**Crystals that contain cobalt: mean nearest-neighbour distance, formation energy and density of states near the Fermi level from calculation**

The table lists the calculated mean nearest-neighbour distance, formation energy and density of states near the Fermi level of 12 crystals that contain cobalt, obtained at the PBEsol level with VASP.

```
crystal     structure  mean nearest-neighbour distance (Å)  formation energy (eV/atom)  DOS within 0.2 eV of the Fermi level (states/eV per atom)
MnFeCo2Pd4       Pmm2                                 2.55                       -0.05                                                      0.779
CoNi2Pt          P2/m                                 2.54                       -0.02                                                      1.331
MnCo2Ni4Pt       Pmm2                                 2.48                       -0.02                                                      1.479
FeCo6Pt        P4/mmm                                 2.48                        0.00                                                      1.183
ZnCo3Ni3Pd       P4mm                                 2.47                       -0.02                                                      1.202
CoNi6Pd        P4/mmm                                 2.45                        0.02                                                      1.382
Mn3Co2Ni         Cmmm                                 2.44                        0.03                                                      0.794
Mn2CoPdGe2      P-6m2                                 2.43                       -0.19                                                      0.745
CoPd2PtGe4         Pm                                 2.42                       -0.45                                                      0.321
Co2RuSi3       P4/mmm                                 2.42                       -0.58                                                      0.524
AlCoCu           Fmmm                                 2.32                        0.05                                                      0.579
Cs2NaCoF6       Fm-3m                                 2.21                       -2.45                                                      0.754
```

The density of states near the Fermi level ranged from 0.321 states/eV per atom for CoPd2PtGe4 to 1.479 states/eV per atom for MnCo2Ni4Pt. Crystals with a higher density of states near the Fermi level mostly had a larger mean nearest-neighbour distance as well. A counterexample came from CoNi6Pd and MnFeCo2Pd4: with 1.382 states/eV per atom the density of states near the Fermi level of CoNi6Pd was higher than the 0.779 states/eV per atom of MnFeCo2Pd4, but its mean nearest-neighbour distance of 2.45 Å was smaller than 2.55 Å. Among the 5 crystals that contain nickel, the density of states near the Fermi level averaged 1.238 states/eV per atom, against 0.698 states/eV per atom among the rest.